Exercise: formation energy and mean nearest-neighbour distance for a set of crystals that contain tantalum

The table below lists the formation energy and mean nearest-neighbour distance of 14 crystals that contain tantalum, all calculated with r2SCAN in VASP.

```
crystal,formation energy (eV/atom),mean nearest-neighbour distance (Å)
TaSbO5 (P2/m),-2.2454,1.93
Ti2TaN3 (Cm),-1.5167,2.16
TaNb3N4 (R-3m),-1.1148,2.19
Ta2Nb2AsP3 (Cm),-0.9673,2.54
Ta6CN2 (P-31c),-0.9395,2.16
TaNbCN (P4/mmm),-0.8939,2.22
Ta4NbMo3C4 (Pm),-0.4908,2.15
Ta4CoP (P4/mcc),-0.4676,2.54
Ta3W3C2N (P3),-0.4483,2.12
TaPd5 (C2/m),-0.4000,2.73
Ti2TaMoSi4 (Pmm2),-0.3511,2.61
TaW3Si8 (Cmmm),-0.3188,2.61
TiTa2WSi4 (Pmm2),-0.2283,2.61
Ta2NbGe3 (P-3m1),0.0032,2.61
```

- Crystals with a higher formation energy tend, on the whole, to have a larger mean nearest-neighbour distance as well.
- Compare Ta3W3C2N with Ta2Nb2AsP3: Ta3W3C2N has the higher formation energy, −0.4483 eV/atom as against −0.9673 eV/atom, and yet its mean nearest-neighbour distance (2.12 Å) is smaller than that of Ta2Nb2AsP3 (2.54 Å).
- The mean nearest-neighbour distance is largest for TaPd5 (2.73 Å) and smallest for TaSbO5 (1.93 Å).